I ran PBEsol+SOC calculations in VASP for 9 crystals of two elements, and the table collects the resulting maximum atomic spin moment and density of states near the Fermi level. For the structures themselves, a relaxation with PBEsol was done first, and these calculations start from it.

| crystal | max. spin moment of an atom (μB) | DOS within 0.2 eV of the Fermi level (states/eV per atom) |
|---|---|---|
| CoO (rock salt) | 2.35 | 1.98 |
| AlCo3 (Cu3Au type) | 1.29 | 1.59 |
| Ni2Pt (CdI2 type) | 0.70 | 1.58 |
| Co3As (Pm-3n) | 1.36 | 1.54 |
| Nb2Co7 (C2/m) | 0.94 | 1.48 |
| FeCo3 (Cu3Au type) | 2.50 | 1.13 |
| Mn3Ge (Cu3Au type) | 1.67 | 1.12 |
| InCo2 (C2/m) | 1.58 | 1.09 |
| CdCo (P6/mmm) | 1.40 | 0.78 |

FeCo3 has the largest maximum atomic spin moment, at 2.50 μB, while Ni2Pt has the smallest, at 0.70 μB. I could not see any consistent connection between the densities of states near the Fermi level and the maximum atomic spin moments in this set. With densities of states near the Fermi level of 1.13 states/eV per atom and 1.12 states/eV per atom, FeCo3 and Mn3Ge are very close in density of states near the Fermi level. Their maximum atomic spin moments, 2.50 μB and 1.67 μB, are not.